Table of band gaps for crystals with the wurtzite structure

Here the calculated band gaps are shown for 8 crystals with the wurtzite structure. The values come from LDA calculations carried out in Quantum ESPRESSO 7.5. Before these calculations, the structures had been relaxed with a different method, r2SCAN. The mean atomic mass in the table is not a result of the calculations. It follows directly from the chemical formula.

```
crystal  band gap (eV)  mean atomic mass (u)
BeO              7.660                    13
ZnS              1.950                    49
SiGe             0.356                    50
CdO              0.000                    64
InN              0.000                    64
ZnSe             1.065                    72
InAs             0.000                    95
WN               0.000                    99
```

The mean atomic mass mostly runs against the band gap, so that a larger band gap tends to come with a lower mean atomic mass. CdO and ZnSe are one counterexample. The band gap of ZnSe (1.065 eV) is larger than that of CdO (0.000 eV), but the mean atomic mass of ZnSe (72 u) is higher than that of CdO (64 u).